# Table of Young's modulus and Debye temperature for crystals that contain oxygen

This table contains calculated values of Young's modulus and Debye temperature for 17 crystals that contain oxygen. The calculations used MACE-MPA-0 and were carried out in MACE 0.3.16.

| crystal | Young's modulus (GPa) | elastic Debye temperature (K) |
|---|---|---|
| Mg2ZnCuO4 (Amm2) | 75.38 | 379 |
| Hf2ZnHgO6 (R3) | 78.75 | 254 |
| Mg4SiGeO8 (I-4) | 109.07 | 525 |
| LuY3O6 (Cm) | 116.31 | 358 |
| HfSiN2O (Cc) | 137.02 | 415 |
| La2TiCuO6 (Fm-3m) | 138.82 | 404 |
| Sc2InCuO4 (P-6m2) | 140.23 | 453 |
| LaY5Ta2O14 (C2/m) | 145.72 | 409 |
| Ba2Zr4SnPbO12 (Amm2) | 148.12 | 403 |
| MgZrHfO5 (Amm2) | 149.83 | 443 |
| SrSc2SnO6 (R3) | 161.02 | 500 |
| Li2NbBiO6 (R-3) | 171.57 | 499 |
| ScInO3 (R32) | 183.25 | 507 |
| SiSn3O8 (P2) | 244.86 | 573 |
| LaTiAlPbO6 (P4/nmm) | 255.72 | 542 |
| SiGeSn2O8 (C2/m) | 291.31 | 656 |
| VSiO4 (I4_1md) | 329.47 | 865 |

The largest value of Young's modulus is found for VSiO4, the smallest for Mg2ZnCuO4. The two values are 329.47 GPa and 75.38 GPa. On the whole, Debye temperature follows Young's modulus. Entries with a higher Young's modulus mostly show a higher Debye temperature. Ba2Zr4SnPbO12 and Mg4SiGeO8 deviate from this tendency. Ba2Zr4SnPbO12 has the higher Young's modulus of the two (148.12 GPa against 109.07 GPa), yet its Debye temperature is lower than that of Mg4SiGeO8 (403 K against 525 K). Averaged over the 5 crystals that contain silicon, the Young's modulus is 222.35 GPa. Averaged over the rest, it is 147.06 GPa. Calculations of this kind do not show whether all of these crystals can be made. Some of them exist only on paper.